### Crystals of space group P2 that contain silicon: band gaps

The table below gives the band gaps of 11 crystals of space group P2 that contain silicon, calculated with PBE in CP2K. All crystal structures were relaxed beforehand with PBEsol. Unlike the other values, the mean atomic mass is fixed by the formula and was not calculated.

```
crystal	mean atomic mass (u)	band gap (eV)
ZrHfCo3NiSi4	61.8	0.000
WMoSi4	65.4	0.000
ZrHfCoNi3Si4	61.7	0.000
ZrTaWMoSi8	64.7	0.000
SiSn3O8	42.7	1.520
Hf2TiSiO8	46.7	2.674
SnSiO4	35.1	2.840
MgTa2SiO8	45.2	3.398
TiSiO4	23.3	4.021
ZrHfSiGeO8	41.5	4.216
ZrSiO4	30.6	4.626
```

On the whole, a larger band gap goes with a lower mean atomic mass. One departure from the tendency involves Hf2TiSiO8 and SiSn3O8. Although Hf2TiSiO8 has the larger band gap of the two, at 2.674 eV against 1.520 eV, its mean atomic mass of 46.7 u is higher than the 42.7 u of SiSn3O8. Averaged over the 7 crystals that contain oxygen, the band gap is 3.328 eV. For the others the mean is 0.000 eV.